For 7 crystals of space group R3 that contain oxygen we calculated the band gaps with PBE, using Quantum ESPRESSO. The results are collected in the table below. Before these calculations, all structures had been relaxed with LDA. The mean atomic mass follows from the formula, so it does not depend on the method used.

| crystal | band gap (eV) | mean atomic mass (u) |
|---|---|---|
| ScGaIn2O6 | 2.679 | 44.03 |
| MgZnSn2O6 | 2.181 | 42.31 |
| KLiTaNbO6 | 2.893 | 41.59 |
| ScGa2InO6 | 3.118 | 39.52 |
| ScAlGaInO6 | 3.437 | 35.25 |
| MgZnGe2O6 | 3.287 | 33.09 |
| MgZnSi2O6 | 4.931 | 24.18 |

The band gap spans a range from 2.181 eV for MgZnSn2O6 up to 4.931 eV for MgZnSi2O6. In most rows, a larger band gap is paired with a lower mean atomic mass. Treat this as a tendency, not a rule. When ScGaIn2O6 and MgZnSn2O6 are compared, the tendency is reversed: ScGaIn2O6 has the larger band gap, 2.679 eV against 2.181 eV, yet its mean atomic mass is higher, 44.03 u against 42.31 u.

Band gaps from PBE usually come out below the measured ones.